# Crystals of three elements: calculated bulk modulus, Young's modulus and transverse speed of sound

This table covers 8 crystals of three elements. The columns give bulk modulus, Young's modulus and transverse speed of sound, calculated with MACE-MPA-0 using MACE.

| crystal | structure | bulk modulus (GPa) | Young's modulus (GPa) | transverse speed of sound (km/s) |
|---|---|---|---|---|
| CuAuSn2 | Pnnm | 74 | 55.3 | 1.453 |
| Pb5Se3S2 | C2/m | 46 | 57.9 | 1.715 |
| Si3GeSn2 | F222 | 71 | 48.0 | 1.792 |
| Mg6Te5Se | P31m | 36 | 34.9 | 1.902 |
| Ge3Sn2C | P3m1 | 62 | 61.0 | 2.002 |
| MgZn5Se6 | P3m1 | 55 | 62.9 | 2.261 |
| NbNi4P2 | P4_2/mnm | 200 | 205.4 | 3.153 |
| ZrTaC2 | P4/mmm | 329 | 536.7 | 4.628 |

The Young's modulus ranges from 34.9 GPa for Mg6Te5Se to 536.7 GPa for ZrTaC2. Crystals with a higher Young's modulus mostly have a higher transverse speed of sound as well. One exception involves CuAuSn2 and Mg6Te5Se. Of the two, CuAuSn2 has the higher Young's modulus, 55.3 GPa to 34.9 GPa. Its transverse speed of sound, at 1.453 km/s, is lower than the 1.902 km/s of Mg6Te5Se.